**Work function and mean nearest-neighbour distance of films with (010) faces**

Below, 12 films with (010) faces are listed together with their work function and mean nearest-neighbour distance. All values were computed in VASP 6.6.1 with PBEsol.

| crystal | crystal structure | film | work function (eV) | mean nearest-neighbour distance (Å) |
|---|---|---|---|---|
| NaCd(010) | Pmmn | 10.5 Å | 2.9 | 3.070 |
| TiNbSi2(010) | – | 8 Å, Nb at the surface | 3.9 | 2.618 |
| Al2Cu(010) | Cmmm | 11.6 Å | 4.5 | 2.634 |
| Ti5Ni3Pd2(010) | – | 10 Å, Pd at the surface | 4.6 | 2.474 |
| NiCu5(010) | – | 11 Å, Cu at the surface | 4.7 | 2.471 |
| NbAl2Ru3(010) | Cmmm | 12.7 Å | 4.7 | 2.597 |
| FeCoNi(010) | Imm2 | 8.8 Å | 4.7 | 2.433 |
| Fe2Co(010) | Fmmm | 9.9 Å | 5.0 | 2.393 |
| MgCd3S4(010) | P2_1/m | 9.5 Å | 5.0 | 2.577 |
| CoB(010) | Pnma | 4.6 Å | 5.4 | 1.935 |
| CoB4(010) | Pnnm | 5.3 Å | 5.6 | 1.742 |
| CuF2(010) | P2_1/c | 4.6 Å | 7.3 | 1.945 |

Among these crystals, NaCd(010) has the largest mean nearest-neighbour distance (3.070 Å) and CoB4(010) the smallest mean nearest-neighbour distance (1.742 Å). Work function and mean nearest-neighbour distance are negatively correlated in this set: crystals whose work function is larger mostly have a smaller mean nearest-neighbour distance. This does not apply to every pair. MgCd3S4(010) has a larger work function than FeCoNi(010) (5.0 eV and 4.7 eV) and nevertheless a larger mean nearest-neighbour distance (2.577 Å and 2.433 Å).